This table contains calculated substitution energy, distance to the site's neighbours and change in volume per atom for 8 nitrogen-doped crystals. Method: PET-OMat-S+D3(BJ). Program: UPET 0.3.1.

| crystal | crystal structure | defect | substitution energy (eV) | mean distance to neighbours (Å) | change in volume (%) |
|---|---|---|---|---|---|
| Al2CS | R3m | N-doped, −3.6% biaxial strain in the (0001) plane, cell of 28 atoms | −2.5 | 1.9412 | −0.492 |
| Si4SnC5 | P3m1 | N-doped, cell of 30 atoms | −0.7 | 1.9433 | −0.559 |
| Mo2SeS3 | P3m1 | N-doped, cell of 24 atoms | 2.0 | 2.0202 | −1.261 |
| WMoTeS3 | P3m1 | N-doped, cell of 24 atoms | 1.9 | 2.0537 | −1.553 |
| ZrSnSe2S2 | P3m1 | N-doped, cell of 24 atoms | 2.8 | 2.1835 | −2.175 |
| BiSe | P-3m1 | N-doped, cell of 36 atoms | 2.2 | 2.2880 | −2.226 |
| BiSb3Te5Se | R3m | N-doped, cell of 40 atoms | 2.3 | 2.1678 | −2.261 |
| Mg4Te2SeS | Amm2 | N-doped, cell of 32 atoms | 2.4 | 2.0421 | −3.169 |

A higher substitution energy mostly goes with a smaller change in volume per atom in this set. The tendency does not hold in every case. Compare N-doped ZrSnSe2S2 and N-doped BiSb3Te5Se: the former has the higher substitution energy (2.8 eV against 2.3 eV), but its change in volume per atom is larger (−2.175 % against −2.261 %).

The defects are neutral. Their energies refer to atoms exchanged with the pure elements.